# Computed mean nearest-neighbour distance and density of crystals of three elements

The table covers 8 crystals of three elements. Their mean nearest-neighbour distance and density were not measured but calculated, using SevenNet-l3i5 as implemented in SevenNet. Mean atomic masses were taken from the formulas, not from the calculations.

```
crystal            mean nearest-neighbour distance (Å)  mean atomic mass (u)  density (g/cm³)
In2BiSe4 (P4/nnc)                                 2.69                   108            5.528
Hf3TiN4 (Imm2)                                    2.23                    80           11.780
K2ReI6 (Fm-3m)                                    3.03                   114            4.612
Al2CdSe4 (spinel)                                 2.60                    69            4.862
In3CuAu2 (P-3m1)                                  2.74                   134           10.079
Mg3ZnO4 (R-3m)                                    2.13                    25            4.294
Na2GeO3 (Cmc2_1)                                  1.95                    28            3.199
CrW2N3 (P-6m2)                                    2.14                    77           13.068
```

The mean nearest-neighbour distance was largest for K2ReI6 and smallest for Na2GeO3, with values of 3.03 Å and 1.95 Å. A higher mean atomic mass tended to go with a larger mean nearest-neighbour distance in this table. Not every pair followed it. Hf3TiN4 had a higher mean atomic mass than Al2CdSe4 (80 u against 69 u), but a mean nearest-neighbour distance of 2.23 Å, which was smaller than the 2.60 Å of Al2CdSe4.